Here are formation energy and minimum optical phonon frequency for 17 crystals of space group Imm2. The calculations used PET-MAD-S 1.6 and were carried out in UPET.

```
crystal       formation energy (eV/atom)  min. optical phonon at Γ (cm⁻¹)
YAlGaN3                           −1.038                             −248
YGaInN3                           −0.638                             −189
Pb5Te2Se2S                        −0.593                              −77
CaZrSi2Sb2                        −0.208                              −73
In2Sb2Te3Se3                      −0.196                              −70
TiRuMo2N2                         −0.548                              −47
CaZn2Si2                          −0.241                               25
ZrTiNbN3                          −1.673                               30
Al6InAs2N5                        −0.930                               34
GePb5C4                            1.250                               43
In3Sb2As                          −0.271                               46
Ga5As4P                           −0.455                               66
Al3Sb2As                          −0.359                               68
BaZn2Si2                          −0.259                               72
Al2InAsP2                         −0.572                               75
Zn2BeSeS2                         −1.027                               97
ScZr3Si4                          −0.961                              155
```

The formation energy ranges from −1.673 eV/atom for ZrTiNbN3 to 1.250 eV/atom for GePb5C4. The minimum optical phonon frequencies and the formation energies in this table are not clearly related. The mean formation energy is −0.965 eV/atom for the 5 crystals that contain nitrogen. For the remaining crystals it is −0.324 eV/atom. In the phonon table, imaginary frequencies are listed with a minus sign. Any entry of this kind means the structure is not stable in this form.